## Table of volume per atom and density for crystals of space group Imm2

I ran PBEsol calculations in GPAW on 12 crystals of space group Imm2 to get their volume per atom and density. The table gives the results. Mean atomic masses follow from the formulas and are given here only for comparison.

```
crystal      volume per atom (Å³)  density (g/cm³)  mean atomic mass (u)
Co3PtRuSi10                13.674            6.103                  50.3
Si2Ge2SnC                  19.123            4.807                  55.4
Zn3SeS2                    20.183            4.652                  56.5
Nb2P2SeS                   16.410            6.051                  59.8
SiGe3                      22.142            4.612                  61.5
GeSnC                      17.206            6.542                  67.8
BaSrHf2O6                  14.050            8.012                  67.8
CsLiGe2                    41.348            2.862                  71.3
In3AsN2                    18.822            6.578                  74.6
La2Al2GaAs                 23.157            5.694                  79.4
TaNbAs2                    17.117           10.276                 105.9
CsRbSnI5Cl                 41.073            4.524                 111.9
```

In this set the volume per atom is smallest for Co3PtRuSi10 (13.674 Å³) and largest for CsLiGe2 (41.348 Å³). There is a tendency for the density to be lower in crystals whose volume per atom is larger, but it does not hold for every pair.

In3AsN2 does not fit this: its volume per atom is larger than that of Nb2P2SeS (18.822 Å³ against 16.410 Å³), yet its density is higher (6.578 g/cm³ against 6.051 g/cm³). I find In3AsN2 denser than Nb2P2SeS even though its volume per atom is larger. This comes from the mean atomic mass, which is 74.6 u for In3AsN2 and 59.8 u for Nb2P2SeS. I see the same kind of exception for TaNbAs2 and Co3PtRuSi10. With 17.117 Å³, TaNbAs2 has a larger volume per atom than Co3PtRuSi10 with 13.674 Å³, but its density of 10.276 g/cm³ is higher than the 6.103 g/cm³ of Co3PtRuSi10. TaNbAs2 has the larger volume per atom of the two and is still denser than Co3PtRuSi10. The reason is that its atoms are heavier on average: 105.9 u against 50.3 u. These results say nothing about whether each crystal can actually be made, and some exist only on paper.